We calculated the density, mean nearest-neighbour distance and band gap for 8 crystals that contain gallium with r2SCAN+D3(BJ) in GPAW. The results are given in the table. Unlike the other columns, the mean atomic mass was not calculated but taken from the chemical formula.

```
crystal         structure  density (g/cm³)  mean atomic mass (u)  mean nearest-neighbour distance (Å)  band gap (eV)
GaS                   R3m              3.9                    51                               2.3359            1.9
Al5GaAs3P3           Pmm2              3.4                    44                               2.3919            1.6
Al5Ga2InTe3Se5         Pm              4.4                    73                               2.5034            1.3
GaB2As2P             P3m1              4.8                    45                               2.0726            0.8
GaBPN               P-6m2              3.4                    31                               1.8570            0.5
GaInAsP               R3m              5.0                    73                               2.4655            0.4
GaInAs2               R3m              5.5                    84                               2.4934            0.2
Ga3Sb2P              P3m1              5.2                    81                               2.5071            0.0
```

The largest mean nearest-neighbour distance in the table belonged to Ga3Sb2P, at 2.5071 Å, while GaBPN had the smallest mean nearest-neighbour distance, at 1.8570 Å. On the whole, the mean nearest-neighbour distance was larger where the mean atomic mass was higher. This did not hold for GaS and Al5GaAs3P3. Although the mean atomic mass was higher for GaS (51 u) than for Al5GaAs3P3 (44 u), the mean nearest-neighbour distance of GaS (2.3359 Å) was smaller than that of Al5GaAs3P3 (2.3919 Å).